## Computed mean nearest-neighbour distance, band gap and density of states near the Fermi level in a set of films with (010) faces that contain aluminium

This table holds calculated mean nearest-neighbour distance, band gap and density of states near the Fermi level for 11 films with (010) faces that contain aluminium. The method was PBE, and the program Quantum ESPRESSO.

\begin{tabular}{lrrrrr}
\hline
crystal & crystal structure & film & mean nearest-neighbour distance (Å) & band gap (eV) & DOS within 0.2 eV of the Fermi level (states/eV per atom) \\
\hline
AlNi2As(010) & Pmc2\_1 & 17.0 Å & 2.358 & 0.000 & 0.48 \\
Al2Ni3Sb2(010) & Cm & 5.9 Å & 2.481 & 0.000 & 0.59 \\
Al3CoCuRu(010) & Amm2 & 6.2 Å & 2.506 & 0.000 & 0.63 \\
AlPd2(010) & Pnma & 6.2 Å & 2.537 & 0.000 & 0.46 \\
Zr2HfAl3Ni3(010) & Amm2 & 5.9 Å & 2.544 & 0.000 & 0.96 \\
Ti2Al3Cu(010) & Cm & 5.8 Å & 2.604 & 0.000 & 1.01 \\
Ti2Al3Co(010) & – & 12 Å, Co at the surface & 2.638 & 0.000 & 0.98 \\
SrZrAl2Ge2(010) & Imm2 & 4.2 Å & 2.670 & 0.000 & 0.67 \\
Ti2Al3Ir(010) & – & 12 Å, Ir at the surface & 2.686 & 0.000 & 0.78 \\
TiAl2(010) & – & 12 Å, Al at the surface & 2.728 & 0.000 & 0.48 \\
Ti2Al3Si(010) & – & 12 Å, Si at the surface & 2.734 & 0.000 & 0.56 \\
\hline
\end{tabular}

Within this set, the mean nearest-neighbour distance gives no clear indication of the density of states near the Fermi level. Of all entries, Ti2Al3Si(010) has the largest mean nearest-neighbour distance (2.734 Å) and AlNi2As(010) the smallest (2.358 Å).